Screening results: formation energy, volume per atom and density for crystals of space group C2/m

Using SevenNet with SevenNet-0, we computed the formation energy, volume per atom and density for a set of 11 crystals of space group C2/m, listed in the table that follows.

| crystal | formation energy (eV/atom) | volume per atom (Å³) | density (g/cm³) |
|---|---|---|---|
| SnSiO4 | −2.0542 | 20.02 | 2.9 |
| Zr6Al2CO | −0.9028 | 17.74 | 5.9 |
| Cr2CuS4 | −0.5455 | 15.22 | 4.6 |
| Fe2PdPt | −0.1182 | 13.89 | 12.3 |
| Ni2Rh3Ru | 0.0796 | 13.18 | 11.1 |
| Li2Ag3F6 | −1.6719 | 12.97 | 5.3 |
| Hf3GeO8 | −3.0545 | 11.98 | 8.5 |
| Fe4Ni3Pt | −0.0688 | 11.80 | 10.5 |
| Sc2O3 | −3.5237 | 11.34 | 4.0 |
| TiTa4WC6 | −0.5746 | 10.96 | 13.0 |
| Mg5Zn2O7 | −2.3393 | 9.78 | 4.4 |

There is a general tendency for a higher density to come with a higher formation energy, with some exceptions. Compare Cr2CuS4 with Hf3GeO8: the formation energy is higher for Cr2CuS4 (−0.5455 eV/atom against −3.0545 eV/atom), while the density is lower (4.6 g/cm³ against 8.5 g/cm³). Averaged over the 5 crystals that contain oxygen, the formation energy is −2.3749 eV/atom. For the others it is −0.4832 eV/atom. Ni2Rh3Ru stands out with the highest formation energy in the table (0.0796 eV/atom), and Sc2O3 has the lowest formation energy (−3.5237 eV/atom).